Below are 9 crystals that contain potassium. Their band gap and effective electron mass come from calculations with rSCAN in GPAW 26.7.0. The relaxation of the structures was done beforehand, with r2SCAN. The mean atomic mass follows from the formula alone. It is not a result of the calculations.

| crystal | structure | band gap (eV) | mean atomic mass (u) | electron mass (mₑ) |
|---|---|---|---|---|
| K2CdCl4 | I4/mmm | 3.89 | 47.5 | 0.51 |
| CsK3F4 | Pm-3m | 5.70 | 40.8 | 0.52 |
| Cs3KF4 | Pm-3m | 5.83 | 64.2 | 0.46 |
| KSnAs | P6_3mc | 0.63 | 77.6 | 0.11 |
| KSnSb | P6_3mc | 0.50 | 93.2 | 0.10 |
| KGeI3 | R3m | 1.27 | 98.5 | 0.41 |
| CsKGe2I6 | R3m | 1.18 | 107.9 | 0.33 |
| KF | rock salt | 6.86 | 29.0 | 0.55 |
| CsKF2 | P4/mmm | 5.68 | 52.5 | 0.49 |

There is a trend in the table. Crystals with a larger effective electron mass tend to have a larger band gap. The trend does not hold for K2CdCl4 and Cs3KF4. K2CdCl4 has an effective electron mass of 0.51 mₑ and Cs3KF4 one of 0.46 mₑ. Still, the band gap of K2CdCl4 is smaller: 3.89 eV against 5.83 eV.